The numbers in this table are calculated, not measured: maximum atomic spin moments for 9 crystals that contain iron, from LAK runs in VASP 6.6.1. The structures used here were relaxed with PBEsol first. Mean atomic mass comes straight from the formula, not from the calculations.

```
crystal      structure  mean atomic mass (u)  max. spin moment of an atom (μB)
FeBO3             R-3c                  22.9                             4.164
La2FeCoO6         C2/m                  48.9                             4.013
La2FeCoO6          P-1                  48.9                             4.012
GeFe2O4         spinel                  35.5                             3.652
Fe2CoNi         P4/mmm                  57.3                             3.090
La4Mn3FeSi4       Pmm2                  74.1                             3.045
Fe2CoO4         spinel                  33.5                             2.526
LiFe6Si4          R-3m                  41.3                             2.424
Fe2MoB4           Immm                  35.8                             1.697
```

There is no obvious pattern linking mean atomic mass to maximum atomic spin moment among these crystals. The 5 crystals that contain oxygen have a mean maximum atomic spin moment of 3.673 μB. For the others the mean is 2.564 μB. Of all crystals in the table, FeBO3 has the largest maximum atomic spin moment (4.164 μB) and Fe2MoB4 the smallest maximum atomic spin moment (1.697 μB).